# Calculated formation energy, density and volume per atom of crystals that contain tungsten

For 12 crystals that contain tungsten, the table gives formation energy, density and volume per atom. The values come from PBEsol calculations that I run in the unnamed plane-wave code. The mean atomic mass is taken from the formula, not from the calculations.

```
crystal,structure,formation energy (eV/atom),density (g/cm³),mean atomic mass (u),volume per atom (Å³)
VW3O8,Cm,-1.959,8.6,61,11.740
ZrTiWN3,P3m1,-1.278,9.8,61,10.292
KWO3,cubic perovskite,-2.226,7.5,54,12.011
Hf4W2SiGeO16,P-4m2,-2.584,8.3,60,11.921
Ta3WSi4Ge4,Cm,-0.353,10.5,94,14.856
NiWS4,P2/c,-0.431,6.5,62,15.798
Al5W,R-3c,-0.149,5.8,53,15.167
CoNiW4,R-3m,0.752,15.3,142,15.463
Ir3Ru3W2,P-6m2,-0.284,18.4,156,14.050
ZrTi2WN2,Amm2,-1.135,8.6,66,12.811
ZrTaW,Imma,0.292,13.6,152,18.578
RhIrWMo,Pmmm,-0.261,16.5,144,14.485
```

- On the whole, the density rises with the mean atomic mass: where the mean atomic mass is higher, the density tends to be higher too.
- Against this tendency, NiWS4 has a higher mean atomic mass than Hf4W2SiGeO16 (62 u against 60 u) and yet a lower density (6.5 g/cm³ against 8.3 g/cm³).
- Even with its heavier atoms, NiWS4 has the lower density. Each atom takes up 15.798 Å³, compared with 11.921 Å³ in Hf4W2SiGeO16, and that settles it.
- Of all the crystals here, Ir3Ru3W2 comes out with the highest density (18.4 g/cm³), while Al5W has the lowest (5.8 g/cm³).